Below are 15 crystals of space group I4mm. Their elastic constant C12, elastic constant C44 and mean nearest-neighbour distance were computed at the PET-MAD-S 1.6 level with UPET 0.3.1.

```
crystal	C12 (GPa)	C44 (GPa)	mean nearest-neighbour distance (Å)
MoSiGe	99	174.90	2.602
SrZnSi3	62	51.47	2.646
ZrHf2Nb2N5	219	54.55	2.227
Ti2VC2N	184	136.49	2.107
NbW2Si5Ge	105	178.58	2.617
Hf2TiC2N	150	149.82	2.216
SrPd2GeAs	34	40.20	2.691
Zr3Hf3TiN7	201	95.66	2.224
Ta2W2Mo	137	79.93	2.764
TiW2Si5Ge	128	173.36	2.615
VSiGe	120	190.76	2.587
AlGaInSb3	62	21.76	2.738
ZrHf2C2N	151	143.74	2.294
Mg5TeSe2S2	28	39.67	2.602
Cd5TeSe2S2	43	26.00	2.708
```

Of all the crystals, Ta2W2Mo has the largest mean nearest-neighbour distance, with 2.764 Å. At the other end stands Ti2VC2N, with 2.107 Å. There is a general trend between the mean nearest-neighbour distance and the elastic constant C12. It is not strict, but a larger mean nearest-neighbour distance mostly means a lower elastic constant C12. An exception to the trend: Ta2W2Mo has a larger mean nearest-neighbour distance than Mg5TeSe2S2 (2.764 Å against 2.602 Å), but a higher elastic constant C12 (137 GPa against 28 GPa). Compare TiW2Si5Ge and Mg5TeSe2S2. Their mean nearest-neighbour distances are nearly equal, 2.615 Å and 2.602 Å. Their elastic constants C12 differ clearly, 128 GPa against 28 GPa.